# Maximum zone-centre phonon frequency without LO shift, density and electronic permittivity in a set of crystals that contain iodine

For 7 crystals that contain iodine, the maximum zone-centre phonon frequency without LO shift, density and electronic permittivity were calculated with r2SCAN+D4, using the unnamed plane-wave code, and are listed in the table.

```
crystal          max. phonon at Γ, no LO shift (cm⁻¹)  density (g/cm³)  electronic relative permittivity
AcI3 (P6_3/m)                                   114.0              6.0                              4.57
CaI2 (Pnnm)                                     194.3              4.0                              3.60
K3SI (R3)                                       229.0              2.2                              2.71
BiSI (Pnma)                                     295.1              6.5                              8.37
Li3SI (R3)                                      483.3              2.8                              3.86
SrBiIO2 (Cmcm)                                  539.8              6.6                              4.51
HgH4C3I2N (P-1)                                3157.0              4.3                              3.70
```

The highest density in the table belongs to SrBiIO2, at 6.6 g/cm³, and the lowest to K3SI, at 2.2 g/cm³. On the whole, the density and the electronic permittivity rise together: a higher density mostly goes with a higher electronic permittivity. One exception is CaI2. Its density of 4.0 g/cm³ is higher than the 2.8 g/cm³ of Li3SI, but its electronic permittivity, 3.60, is lower than that of Li3SI, 3.86. For BiSI and SrBiIO2, the density is almost the same (6.5 g/cm³ against 6.6 g/cm³), whereas the electronic permittivity differs clearly (8.37 against 4.51).